The values in the following table are the electron affinity, minimum direct gap and surface energy of 10 films with (11-20) faces. I obtained them from LDA calculations carried out in SIESTA.

```
crystal          crystal structure    film  electron affinity (eV)  minimum direct gap (eV)  surface energy (J/m²)
AlGaPN(11-20)                 P3m1   8.6 Å                    3.79                     1.25                  0.597
CaBe2As2(11-20)              P-3m1   7.6 Å                    2.82                     1.95                  1.037
Al4PN3(11-20)                 P3m1   4.9 Å                    3.82                     1.61                  1.607
In2SbP(11-20)                 P3m1   6.5 Å                    4.49                     1.01                  0.554
MgCdTe2(11-20)                P3m1  11.4 Å                    3.71                     2.03                  0.381
CdHgSeS(11-20)                 R3m   6.4 Å                    4.48                     1.30                  0.470
In3As2N(11-20)                P3m1   6.0 Å                    4.64                     0.58                  0.585
LiBiO3(11-20)                 R-3c   5.4 Å                    6.76                     0.35                  1.232
InSb(11-20)               wurtzite   4.6 Å                    3.75                     1.34                  0.452
Zn2SeS(11-20)                 P3m1   3.9 Å                    3.18                     3.28                  0.521
```

No crystal here exceeds the minimum direct gap of Zn2SeS(11-20), which is 3.28 eV, and none falls below that of LiBiO3(11-20), which is 0.35 eV. Where one crystal has a larger minimum direct gap than another, its electron affinity is usually smaller. Al4PN3(11-20) has a larger minimum direct gap than AlGaPN(11-20) (1.61 eV against 1.25 eV), yet its electron affinity is larger: 3.82 eV against 3.79 eV.